# Crystals of space group P4/nmm: elastic constant C33, elastic constant C12 and elastic constant C13

For 13 crystals of space group P4/nmm, elastic constant C33, elastic constant C12 and elastic constant C13 were computed with PET-MAD-S 1.6, using UPET 0.3.1, and are collected below.

```
crystal    C33 (GPa)  C12 (GPa)  C13 (GPa)
TaAlN         294.42      168.7       72.9
WMoO6         106.66      146.8       60.2
CaPdBN        236.27       90.7       80.8
HfPdGe        229.91       73.7      107.8
ScInN2        308.77       69.6      131.6
InAlN2        278.96       58.2      135.6
LaGaPd2Sb     118.02       50.7       76.5
BaSrF4        113.21       45.4       46.4
InAgSe2        87.84       40.9       41.3
CaCd3Si       101.14       39.7       36.2
MgCuP         156.62       33.8       66.8
CsLaMoO5       37.31       31.5       17.0
NaMgP          95.11        5.2       22.2
```

There is a general tendency for a higher elastic constant C12 to come with a higher elastic constant C33. Compared with InAlN2, WMoO6 has a higher elastic constant C12, 146.8 GPa against 58.2 GPa, and nevertheless a lower elastic constant C33, 106.66 GPa against 278.96 GPa. Those that contain nitrogen, 4 in number, average an elastic constant C12 of 96.8 GPa. For the other crystals the mean is 52.0 GPa.